Crystals that contain copper: densities of states near the Fermi level

We ran LDA calculations in FLEUR for 15 crystals that contain copper and report their densities of states near the Fermi level in the following table. The crystal structures were relaxed beforehand with r2SCAN, a different method from the one used for these values. No calculation was needed for the mean atomic mass, which is given by the formula.

| crystal | DOS within 0.2 eV of the Fermi level (states/eV per atom) | mean atomic mass (u) |
|---|---|---|
| ZnCuO2 (P3m1) | 0.69 | 40.2 |
| Al2CoCu (Cmme) | 0.12 | 44.1 |
| Mg2Cu2AsP (P-6m2) | 0.11 | 46.9 |
| NiCu2 (Immm) | 0.58 | 61.9 |
| CeCu2Si2 (I4/mmm) | 1.48 | 64.7 |
| TiCu4Ag (F-43m) | 0.69 | 68.3 |
| SrCu2As2 (I4/mmm) | 0.39 | 72.9 |
| Cu2Rh (P-3m1) | 0.84 | 76.7 |
| NiCu5Sn2 (Pmm2) | 0.34 | 76.7 |
| Cu5PdSn2 (Pmm2) | 0.31 | 82.7 |
| Cu5Pt (Cmmm) | 0.32 | 85.5 |
| ZnCuTe2 (P3m1) | 0.50 | 96.0 |
| Cu2Sn3 (P-3m1) | 0.40 | 96.6 |
| Cu3Pb (Pmmn) | 0.30 | 99.5 |
| In4CuAg (I422) | 0.41 | 105.1 |

No clear tendency links the density of states near the Fermi level to the mean atomic mass in this table.